We report calculated work function and density of states near the Fermi level for 12 films with (110) faces. Calculations used LDA in SIESTA. Input structures were relaxed with PBEsol in a separate step.

```
crystal,crystal structure,film,work function (eV),DOS within 0.2 eV of the Fermi level (states/eV per atom)
KMnFeAs2(110),Cmme,4.9 Å,3.813,0.8
WMoN2(110),Pmm2,7.0 Å,3.817,0.6
TaVC2(110),P4/mmm,6.5 Å,3.963,0.7
Ti2TaBi(110),–,"12 Å, Bi at the surface",4.078,0.9
Ti10Ta5Bi3Sb2(110),–,"12 Å, Sb at the surface",4.145,0.9
Mn2ZnAl(110),P4/mmm,5.7 Å,4.186,0.8
Co2NiMo2(110),I4/mmm,7.4 Å,4.418,1.5
NiGe(110),Pnma,8.7 Å,4.583,0.4
AgW4(110),I4/mmm,9.1 Å,4.911,0.8
MnAu4(110),I4/m,9.1 Å,4.967,0.4
Fe2PdPt(110),Pmmm,8.7 Å,5.114,0.9
NiIrSi2(110),Pmm2,4.5 Å,5.151,0.5
```

Within this table, density of states near the Fermi level does not follow work function in any evident way.